# Calculated net spin moments per atom for crystals that contain nickel

Here we look at 11 crystals that contain nickel. Their net spin moments per atom were calculated with PBEsol in FLEUR and are given in the table. The geometries were not relaxed in this step, but earlier with PBE. The column with the mean atomic mass needs no calculation, since the formula fixes it.

```
crystal              mean atomic mass (u)  net moment per atom (μB)
Fe3CoNi8 (P2/m)                      58.0                     1.266
Al4CoNiCu2 (P4/mmm)                  44.1                     0.059
FeNi (CsCl type)                     57.3                     1.764
Mn2Ni3Ag3 (P-4m2)                    76.2                     1.170
FeNi2O3 (P-3m1)                      36.9                     1.296
FeNi8Pt7 (Fmmm)                     118.2                     0.670
Fe3Ni5 (Pmm2)                        57.6                     1.371
NiCu3PtIr (P3m1)                    106.1                     0.157
MnFeNi2PdPt3 (Amm2)                 115.0                     1.199
NiPt (P3m1)                         126.9                     0.517
NiS (rock salt)                      45.4                     0.000
```

Knowing the mean atomic mass of a crystal here tells us little about its net spin moment per atom. Of the crystals in the table, FeNi has the largest net spin moment per atom, at 1.764 μB, and NiS has the smallest net spin moment per atom, at 0.000 μB. Taking only the 6 crystals that contain iron, we get a mean net spin moment per atom of 1.261 μB. The other crystals give 0.381 μB.